# Calculated lattice thermal conductivity at 300 K and volume per atom for crystals that contain oxygen

Each row is one of 8 crystals that contain oxygen. The columns give the lattice thermal conductivity at 300 K and volume per atom. These are calculated values (PBEsol, the unnamed code).

| crystal | lattice thermal conductivity at 300 K (W/(m K)) | volume per atom (Å³) |
|---|---|---|
| NaIO3 (P6_3) | 1 | 16.3 |
| SiO2 (I-42d) | 11 | 15.2 |
| KNbO3 (R3m) | 8 | 12.8 |
| NaAlO2 (P4_12_12) | 5 | 12.6 |
| NaNbO3 (R3c) | 3 | 11.9 |
| YPO4 (I4_1/amd) | 16 | 11.9 |
| LiAlO2 (P4_12_12) | 17 | 10.5 |
| CO2 (P4_12_12) | 45 | 7.5 |

Crystals with a larger volume per atom tend to have a lower lattice thermal conductivity at 300 K. Take SiO2 and NaNbO3. The volume per atom of SiO2 is larger (15.2 Å³ vs. 11.9 Å³), but its lattice thermal conductivity at 300 K is higher (11 W/(m K) vs. 3 W/(m K)). This goes against the trend. NaIO3 has the largest volume per atom in the table, with 16.3 Å³. CO2 has the smallest volume per atom, with 7.5 Å³.